**Calculated density of states near the Fermi level and work function for films that contain nitrogen**

The table lists density of states near the Fermi level and work function for 8 films that contain nitrogen, all calculated with rVV10 in VASP. All crystal structures had first been relaxed with PBEsol.

| crystal | crystal structure | film | DOS within 0.2 eV of the Fermi level (states/eV per atom) | work function (eV) |
|---|---|---|---|---|
| ZnPbPN(11-20) | P3m1 | 7.5 Å | 0.172 | 5.13 |
| NbN(11-20) | WC type | 7.4 Å | 0.558 | 4.38 |
| ZrN(10-10) | NiAs type | 8.2 Å | 0.391 | 3.85 |
| Ca6Mg4N5(11-20) | – | 9 Å, Mg at the surface | 0.370 | 3.45 |
| Zr4CN3(010) | C2/m | 8.1 Å | 0.485 | 3.25 |
| Ca2N(11-20) | – | 9 Å, Ca at the surface | 0.364 | 2.64 |
| Sr4Ca6N5(11-20) | – | 9 Å, Sr at the surface | 0.410 | 2.60 |
| Ba4Ca6N5(11-20) | – | 9 Å, Ba at the surface | 0.371 | 2.51 |

Between the work function and the density of states near the Fermi level there is no clear connection in this set. Range of density of states near the Fermi level: from 0.172 states/eV per atom for ZnPbPN(11-20) up to 0.558 states/eV per atom for NbN(11-20).